### Crystals of space group P-4m2: minimum optical phonon frequency, elastic constant C11 and maximum zone-centre phonon frequency without LO shift

We calculate the minimum optical phonon frequency, elastic constant C11 and maximum zone-centre phonon frequency without LO shift of 9 crystals of space group P-4m2. We use SevenNet-0 and run the calculations in SevenNet. The table below shows the results.

```
crystal      min. optical phonon at Γ (cm⁻¹)  C11 (GPa)  max. phonon at Γ, no LO shift (cm⁻¹)
CuBiTe2                                 30.4       51.4                                   154
Rb3K3Cu2O2                              26.8       33.6                                   254
Si7C                                   127.3      138.0                                   585
Ni2CuAg3Sn2                             49.4      123.3                                   173
FeCo3Ni3Pd                             108.5      237.9                                   253
TiNbO4                                  48.4      245.9                                   553
HfSiSe4                                 40.0       66.0                                   283
TaCo3Rh3W                               71.5      256.0                                   199
NbSiC2                                 197.5      277.9                                   690
```

The elastic constant C11 ranges from 33.6 GPa for Rb3K3Cu2O2 to 277.9 GPa for NbSiC2. As a rule, a higher minimum optical phonon frequency comes with a higher elastic constant C11. The rule is a tendency, not a law. TiNbO4 has a minimum optical phonon frequency of 48.4 cm⁻¹ and an elastic constant C11 of 245.9 GPa. Si7C has a higher minimum optical phonon frequency, 127.3 cm⁻¹. Its elastic constant C11, 138.0 GPa, is nonetheless lower. This pair goes against the trend.